**Record of volume per atom and band gap for crystals of space group Pmn2_1 that contain tin**

Runs in CP2K with LDA gave the volume per atom and band gap of the 10 crystals of space group Pmn2_1 that contain tin listed in the table. The mean atomic mass was added from the formula and did not come from the calculations.

<table>
<tr><th>crystal</th><th>volume per atom (Å³)</th><th>mean atomic mass (u)</th><th>band gap (eV)</th></tr>
<tr><td>CuAg2Sn</td><td>16.4</td><td>99.5</td><td>0.0</td></tr>
<tr><td>ZrTiSn2</td><td>20.4</td><td>94.1</td><td>0.0</td></tr>
<tr><td>Sn2SeS</td><td>24.4</td><td>87.1</td><td>0.5</td></tr>
<tr><td>GeSn2C</td><td>20.4</td><td>80.5</td><td>0.0</td></tr>
<tr><td>Ge7Sn</td><td>23.2</td><td>78.4</td><td>0.0</td></tr>
<tr><td>SnO</td><td>17.7</td><td>67.4</td><td>1.2</td></tr>
<tr><td>ZnAg2SnS4</td><td>21.6</td><td>66.0</td><td>0.2</td></tr>
<tr><td>Si3Sn</td><td>22.5</td><td>50.7</td><td>0.2</td></tr>
<tr><td>GeSnO4</td><td>10.4</td><td>42.6</td><td>1.3</td></tr>
<tr><td>SnSiO4</td><td>9.6</td><td>35.1</td><td>2.3</td></tr>
</table>

Mean band gap: 1.6 eV for the 3 crystals that contain oxygen, 0.1 eV for the others. The table showed a tendency for the band gap to be smaller in crystals whose mean atomic mass was higher. Against this tendency, the band gap of Sn2SeS (0.5 eV) was larger than that of Ge7Sn (0.0 eV), even though Sn2SeS had the higher mean atomic mass (87.1 u against 78.4 u).